**Effective hole mass, effective electron mass and band gap computed for crystals of space group Pm that contain oxygen**

Using SIESTA at the PBEsol level, we obtain the effective hole mass, effective electron mass and band gap for 13 crystals of space group Pm that contain oxygen. The table below summarizes them. The formula of each crystal fixes its mean atomic mass, so this column is not a computed result.

| crystal | hole mass (mₑ) | mean atomic mass (u) | electron mass (mₑ) | band gap (eV) |
|---|---|---|---|---|
| ZrHfTi2O8 | 4.06 | 41 | 1.6 | 2.753 |
| TaNbV2O10 | 2.89 | 38 | 1.4 | 1.658 |
| ZrSi2GeO8 | 1.67 | 29 | 0.7 | 1.377 |
| NaTlH2O2 | 0.76 | 44 | 0.6 | 1.860 |
| HfSi2GeO8 | 1.60 | 36 | 0.6 | 1.732 |
| Li4H8I2BrClO4 | 0.86 | 23 | 0.4 | 4.079 |
| Li4H8I3ClO4 | 0.67 | 26 | 0.3 | 3.603 |
| Li4Hg2SiGeO8 | 1.42 | 41 | 0.3 | 1.542 |
| Mg3CdO4 | 1.13 | 31 | 0.3 | 1.678 |
| ZrGeSn2O8 | 1.63 | 44 | 0.2 | 0.981 |
| MgZn2CdO4 | 0.57 | 41 | 0.2 | 0.820 |
| Mg3Cd5O8 | 0.42 | 48 | 0.1 | 0.315 |
| Zn3CdO4 | 0.31 | 47 | 0.1 | 0.392 |

Crystals with a larger band gap mostly have a lower mean atomic mass. Compare ZrHfTi2O8 with ZrSi2GeO8. The band gap of ZrHfTi2O8 is larger (2.753 eV against 1.377 eV), while its mean atomic mass is higher (41 u against 29 u).

Not every crystal in this set is known to be makeable, since calculations of this kind do not decide the question. Some exist only on paper.